### Table of band gaps for crystals with the rock-salt structure

Calculated band gaps of 10 crystals with the rock-salt structure. Method revPBE, program FLEUR. Geometries come from a relaxation with PBEsol. The mean atomic mass is not a calculated result. It follows from the formula.

```
crystal  mean atomic mass (u)  band gap (eV)
PbS                    119.63          0.383
TaC                     96.48          0.000
CeS                     86.09          0.000
YP                      59.94          0.000
NbN                     53.46          0.000
MgSe                    51.64          1.937
GaP                     50.35          0.000
NaCl                    29.22          5.444
LiCl                    21.20          6.748
KH                      20.05          3.651
```

Crystals with a larger band gap mostly have a lower mean atomic mass. PbS and YP go against this. PbS has the larger band gap (0.383 eV against 0.000 eV) but a higher mean atomic mass (119.63 u against 59.94 u).